Calculations with PBEsol in VASP 6.6.1 supply the band gap and formation energy of 9 crystals of space group C2/m that contain oxygen, and these values make up the table below. The mean atomic mass in the table is not a result of the calculations. It follows directly from the chemical formula.

| crystal | mean atomic mass (u) | band gap (eV) | formation energy (eV/atom) |
|---|---|---|---|
| Hf5P5O2 | 90 | 0.000 | -1.6121 |
| ZnCd2O3 | 56 | 0.000 | -1.1405 |
| Li3Ag5O4 | 52 | 0.825 | -0.7276 |
| ZrO2 | 41 | 4.394 | -3.4745 |
| La2Si2O7 | 41 | 4.583 | -3.2686 |
| Mg2Zn2SiSnO8 | 32 | 1.877 | -2.1527 |
| GaCuSiO4 | 32 | 0.212 | -1.7550 |
| NbVO5 | 32 | 1.016 | -2.5069 |
| Cr2CoNiO8 | 29 | 0.000 | -1.5077 |

Of the crystals in the table, Li3Ag5O4 has the highest formation energy, at -0.7276 eV/atom, and ZrO2 the lowest, at -3.4745 eV/atom. A higher formation energy is generally accompanied by a smaller band gap in this table. Consider, as a counterexample, Li3Ag5O4 and Hf5P5O2. The formation energy is -0.7276 eV/atom for Li3Ag5O4 and -1.6121 eV/atom for Hf5P5O2, whereas the band gap is 0.825 eV and 0.000 eV, so the band gap of Li3Ag5O4 is larger despite its higher formation energy.